Using PBE+U in VASP, we calculated the net spin moment per atom outside the frozen 4f shells and band gap on the k-point mesh of 10 crystals of four elements, and the results are collected in the table below. Zero stands for any gap under 0.1 eV.

```
crystal              net moment per atom, without frozen 4f (μB)  gap on the k-point mesh (eV)
Sr2NdMn2O7 (I4/mmm)                                          0.6                           0.0
NdTbCo2O6 (Pmc2_1)                                           0.4                           0.0
Ca3TbNiO6 (R-3c)                                             0.1                           0.0
Eu2TmFe6Sn5 (Immm)                                           0.1                           0.0
Sm2MnRhO6 (P2_1/c)                                           0.4                           0.5
LiSmCrO4 (C2)                                                0.3                           1.0
Ba3SmV2O8 (Amm2)                                             0.2                           1.2
BaTm2MnO5 (I4/mcm)                                           0.0                           2.9
SmV2BiO8 (I-4m2)                                             0.0                           3.1
Cs3TbV2O8 (P2_1/m)                                           0.0                           3.4
```

Where the band gap on the k-point mesh is larger, the net spin moment per atom outside the frozen 4f shells is usually smaller. One pair that breaks the pattern is Sm2MnRhO6 and Ca3TbNiO6. Although Sm2MnRhO6 has a larger band gap on the k-point mesh (0.5 eV, compared with 0.0 eV for Ca3TbNiO6), its net spin moment per atom outside the frozen 4f shells is larger (0.4 μB, compared with 0.1 μB). The 3 crystals that contain vanadium have a mean band gap on the k-point mesh of 2.6 eV, against 0.6 eV for the rest.